Calculated outward shift of the neighbours and gap between filled and empty levels of fluorine vacancies in crystals that contain fluorine

The outward shift of the neighbours and gap between filled and empty levels given here for 11 fluorine vacancies in crystals that contain fluorine are results of PBE calculations run in VASP 6.6.1.

```
crystal    crystal structure                                                                defect  mean outward shift of neighbours (Å)  gap between filled and empty levels (eV)
BaZnAsF               P4/nmm                                           F vacancy, cell of 31 atoms                                  0.19                                     0.000
BaLiGaF6                P312                                           F vacancy, cell of 26 atoms                                  0.10                                     0.549
RbMgF3      cubic perovskite                                           F vacancy, cell of 34 atoms                                  0.07                                     0.746
LiF                   I4/mmm  F vacancy, +0.5% biaxial strain in the (001) plane, cell of 31 atoms                                  0.04                                     1.419
H4NF                  P6_3mc                                           F vacancy, cell of 35 atoms                                  0.03                                     0.000
MgNiF4                  Cmmm                   F vacancy (next to 1 Mg and 2 Ni), cell of 23 atoms                                  0.03                                     0.450
Rb2CaMgF6              Fm-3m                                           F vacancy, cell of 29 atoms                                  0.02                                     0.337
RhF3                    R-3c                                           F vacancy, cell of 31 atoms                                 −0.04                                     0.000
LuF3                   P-3c1                    F vacancy (next to 9 F and 3 Lu), cell of 23 atoms                                 −0.05                                     0.879
MgMnF4                  Cmmm                   F vacancy (next to 1 Mg and 2 Mn), cell of 23 atoms                                 −0.09                                     0.648
MnZnF4                  Cmmm                   F vacancy (next to 2 Mn and 1 Zn), cell of 23 atoms                                 −0.39                                     0.431
```

The table shows no clear relation between the outward shift of the neighbours and the gap between filled and empty levels.